### A look at change in volume per atom and maximum gap near the Fermi level in silver-doped crystals that contain phosphorus

Each of the 10 silver-doped crystals that contain phosphorus in this table comes with its change in volume per atom and maximum gap near the Fermi level, as calculated with PBEsol in the unnamed plane-wave code.

```
crystal,crystal structure,defect,change in volume (%),max. gap near the Fermi level (eV)
ZnGeP2,I-42d,"Ag-doped, cell of 40 atoms",0.5,0.9
MgSiP2,I-42d,"Ag-doped, cell of 40 atoms",-0.7,0.8
BeCdGe2P4,I-4,"Ag-doped, cell of 40 atoms",-0.7,0.8
K4ZnP2,R-3m,"Ag-doped, +3% biaxial strain in the (0001) plane, cell of 28 atoms",0.9,0.7
CuP2,P2_1/c,"Ag-doped, cell of 24 atoms",2.2,0.7
SrCaZn4P4,C2/m,"Ag-doped, cell of 30 atoms",0.5,0.7
Cd2AsP3,C2,"Ag-doped, cell of 24 atoms",-1.0,0.6
BaCuSi2P3,P2_1/m,"Ag-doped, cell of 42 atoms",0.9,0.3
CdSnP2,I-42d,"Ag-doped, cell of 32 atoms",-0.9,0.3
Zn3P2,P4_2/nmc,"Ag-doped, cell of 40 atoms",0.1,0.2
```

No crystal in the table exceeds the change in volume per atom of Ag-doped CuP2, at 2.2 %, and none falls below that of Ag-doped Cd2AsP3, at -1.0 %. In this set, the change in volume per atom does not follow the maximum gap near the Fermi level in any obvious way. The 3 crystals that contain cadmium have a mean change in volume per atom of -0.9 %, compared with 0.6 % for the rest.